Computed distance to the site's neighbours, change in volume per atom and density of states near the Fermi level for point defects in crystals that contain magnesium

This table holds distance to the site's neighbours, change in volume per atom and density of states near the Fermi level for 8 point defects in crystals that contain magnesium. The calculations used PBE as implemented in SIESTA 5.4.2.

```
crystal,crystal structure,defect,mean distance to neighbours (Å),change in volume (%),DOS within 0.4 eV of the Fermi level (states/eV per atom)
BaMg4Si3,P4/mmm,16.7% Ge,2.5338,0.77,0.173
MgZn2,P6_3/mmc,8.33% Li,3.0523,-0.49,0.247
MgNi2O4,I4_1/a,25% Mn,1.9225,1.22,0.315
Y2MgGe2,P4/mbm,12.5% Si,2.4995,-0.48,0.331
Mg,hcp,4.17% Ag,3.1115,-1.97,0.376
LiMg2,P-3m1,"Ag-doped, cell of 24 atoms",3.1071,-2.67,0.437
MgScGe2,Amm2,14.3% Na,2.9964,1.56,0.464
Sr4LiMg,I422,"Cu-doped, cell of 24 atoms",3.5028,-2.52,0.976
```

The change in volume per atom and the distance to the site's neighbours mostly run against each other: a larger change in volume per atom usually means a smaller distance to the site's neighbours. MgScGe2 with 14.3% Na and Y2MgGe2 with 12.5% Si break the trend. With 1.56 %, the change in volume per atom of MgScGe2 with 14.3% Na is larger than the −0.48 % of Y2MgGe2 with 12.5% Si. The distance to the site's neighbours of MgScGe2 with 14.3% Na is larger, though: 2.9964 Å against 2.4995 Å. Of all crystals here, Cu-doped Sr4LiMg has the largest distance to the site's neighbours (3.5028 Å) and MgNi2O4 with 25% Mn the smallest distance to the site's neighbours (1.9225 Å).